**Table of elastic constant C33, formation energy, elastic constant C44 and maximum zone-centre phonon frequency without LO shift for crystals of space group P-4m2**

The table holds calculated elastic constant C33, formation energy, elastic constant C44 and maximum zone-centre phonon frequency without LO shift. It covers 11 crystals of space group P-4m2. The method is PBEsol, and the program is the unnamed code.

| crystal | C33 (GPa) | formation energy (eV/atom) | C44 (GPa) | max. phonon at Γ, no LO shift (cm⁻¹) |
|---|---|---|---|---|
| TiIr2Mo5 | 518.1 | -0.24 | 87.62 | 348 |
| ZrTiCo2Sb2 | 290.8 | -0.75 | 69.70 | 266 |
| Al2Ni3Cu3 | 225.3 | -0.35 | 121.73 | 330 |
| Si2GeC | 223.7 | 0.28 | 93.13 | 622 |
| Ti2Al2NiCu2Pt | 199.4 | -0.61 | 106.02 | 330 |
| SiGe3 | 126.1 | 0.01 | 64.77 | 392 |
| GaIn3As2N2 | 113.5 | 0.06 | 34.87 | 450 |
| GaInP2 | 113.3 | -0.29 | 52.20 | 337 |
| Ga3CuAs2Se2 | 99.0 | -0.37 | 45.26 | 270 |
| Cd6SeS5 | 72.0 | -0.63 | 25.25 | 285 |
| Hg4Te3Se | 53.4 | -0.16 | 20.16 | 148 |

The maximum zone-centre phonon frequency without LO shift ranges from 148 cm⁻¹ for Hg4Te3Se to 622 cm⁻¹ for Si2GeC. Where the formation energy is higher, the maximum zone-centre phonon frequency without LO shift is usually higher too.

Compare Hg4Te3Se with Ti2Al2NiCu2Pt. The formation energy of Hg4Te3Se, -0.16 eV/atom, is higher than the -0.61 eV/atom of Ti2Al2NiCu2Pt. The maximum zone-centre phonon frequency without LO shift of Hg4Te3Se, 148 cm⁻¹, is lower than the 330 cm⁻¹ of Ti2Al2NiCu2Pt. This goes against the tendency. The 3 crystals that contain selenium have a mean maximum zone-centre phonon frequency without LO shift of 234 cm⁻¹. The others have a mean of 384 cm⁻¹.